Crystals with the rock-salt structure: density and mean nearest-neighbour distance

This screening covers 9 crystals with the rock-salt structure. For each crystal, the density and mean nearest-neighbour distance were computed at the r2SCAN+D3(BJ) level using GPAW 26.7.0.

```
crystal  density (g/cm³)  mean nearest-neighbour distance (Å)
NaI                3.803                                3.199
CsH                3.541                                3.155
NaBr               3.340                                2.946
NaCl               2.267                                2.776
BaO                5.950                                2.776
AgCl               5.713                                2.751
HgO               12.566                                2.428
NaF                2.904                                2.290
MgO                3.636                                2.096
```

Within this set, the mean nearest-neighbour distance does not follow the density in any evident way. The mean nearest-neighbour distance grows steadily along NaF 2.290 Å, NaCl 2.776 Å, NaBr 2.946 Å, NaI 3.199 Å. Only one element changes, moving down a single group.